The maximum zone-centre phonon frequency without LO shift and density reported here for 9 crystals of space group R3m are calculated values. They were obtained with UPET 0.3.1, using PET-OMAD-S. The mean atomic mass depends only on the chemical formula and is therefore not a result of the calculations.

| crystal | max. phonon at Γ, no LO shift (cm⁻¹) | mean atomic mass (u) | density (g/cm³) |
|---|---|---|---|
| Al3In2As4N | 690.3 | 62.4 | 4.7 |
| AlSbPN | 646.5 | 48.4 | 4.9 |
| ZnHgO2 | 544.3 | 74.5 | 8.8 |
| ZnCdO2 | 537.8 | 52.4 | 6.3 |
| SiGe3 | 386.5 | 61.5 | 4.6 |
| Ga2AsP | 346.8 | 61.3 | 4.8 |
| Zn3Pt3Ge2 | 237.8 | 115.8 | 11.8 |
| AgAuSn | 163.3 | 141.2 | 11.9 |
| Cd2BiCl | 159.9 | 117.3 | 5.7 |

The mean atomic masses and maximum zone-centre phonon frequencies without LO shift in the table are broadly anticorrelated: crystals with a higher mean atomic mass mostly show a lower maximum zone-centre phonon frequency without LO shift. An exception to this trend is Al3In2As4N: its mean atomic mass is higher than that of ZnCdO2 (62.4 u vs 52.4 u), yet its maximum zone-centre phonon frequency without LO shift is higher (690.3 cm⁻¹ vs 537.8 cm⁻¹). An additional case in which the trend is not obeyed is given by ZnHgO2 and Ga2AsP. Of the two, the higher mean atomic mass is found for ZnHgO2, at 74.5 u versus 61.3 u, while the maximum zone-centre phonon frequency without LO shift of ZnHgO2 is higher, at 544.3 cm⁻¹ versus 346.8 cm⁻¹. Comparable values of the mean atomic mass are obtained for Al3In2As4N and Ga2AsP (62.4 u and 61.3 u). Their maximum zone-centre phonon frequencies without LO shift, however, are clearly different: 690.3 cm⁻¹ for Al3In2As4N and 346.8 cm⁻¹ for Ga2AsP.